**Results for crystals that contain aluminium: band gap and effective electron mass**

For each of 6 crystals that contain aluminium, the band gap and effective electron mass were calculated with r2SCAN+rVV10 using the unnamed code and are given in the table below. Structural relaxation was done separately, with PBE, prior to these calculations.

| crystal | band gap (eV) | electron mass (mₑ) |
|---|---|---|
| Al2Ga3In3N8 (Cm) | 1.08 | 0.14 |
| LaLuAl2O6 (I-42m) | 4.33 | 0.70 |
| ScZn2Al3O8 (Cm) | 3.30 | 0.39 |
| Zn2Al3GaO8 (Cm) | 2.71 | 0.32 |
| AlGa3In3BN8 (Cm) | 0.94 | 0.14 |
| Sc2AlGaInN5 (Cm) | 2.16 | 0.57 |

As a rule, the effective electron mass is larger for the crystals whose band gap is larger. One exception is ScZn2Al3O8 against Sc2AlGaInN5: ScZn2Al3O8 has the larger band gap (3.30 eV against 2.16 eV), yet its effective electron mass is smaller (0.39 mₑ against 0.57 mₑ).